Computed band gaps for a set of crystals of space group P-4m2

For 10 crystals of space group P-4m2, the band gaps listed here were obtained from calculations with PBE, carried out in FLEUR. These calculations start from structures that had been relaxed with PBEsol. It should be understood that the mean atomic mass follows from the formula and is not a calculated result.

```
crystal	band gap (eV)	mean atomic mass (u)
KLiH2S2	3.093	19
GaAlAs2	1.077	62
CdSnAs2	0.000	95
SiPbC2	1.141	65
In2Au2SnSb	0.000	144
ScAlN2	2.171	25
Ni3Cu3Sb2	0.000	76
SiSn2C	0.000	69
Ti2Ni2SiGe	0.736	52
Si3Pb	0.000	73
```

Of the crystals listed, 3 contain tin. Their mean band gap is 0.000 eV, compared with 1.174 eV for the others. Crystals with a higher mean atomic mass tend, on the whole, to have a smaller band gap. An exception is found in SiPbC2 and Ti2Ni2SiGe. The mean atomic mass of SiPbC2 is higher (65 u against 52 u), but its band gap, at 1.141 eV, is larger than that of Ti2Ni2SiGe, at 0.736 eV.

Band gaps calculated with PBE are usually smaller than the measured values.